## Crystals of space group F-43m that contain oxygen: lattice parameter a and band gap

Here we give the lattice parameter a and band gap of 11 crystals of space group F-43m that contain oxygen. The values come from LDA calculations in SIESTA.

```
crystal       a (Å)  band gap (eV)
SiGeO4       7.6785            4.2
ZnAl4CdO8    8.1854            3.4
BaSrZrHfO6   8.2251            3.3
BaSrScTaO6   8.0597            3.0
BaCaScTaO6   8.0238            3.0
SnSiO4       8.1299            2.8
KBaZrNbO6    8.1228            2.2
ZnGa4CdO8    8.4331            2.2
KNbCdWO6     7.8394            0.0
KCaNbWO6     7.8440            0.0
CsRbW4O12   10.2226            0.0
```

We see no clear link between the lattice parameter a and the band gap in these data. Of all crystals here, CsRbW4O12 has the largest lattice parameter a. Its value is 10.2226 Å. The smallest lattice parameter a belongs to SiGeO4, with 7.6785 Å.

Not every crystal here may be possible to make. Calculations of this kind cannot tell, and some are known only on paper.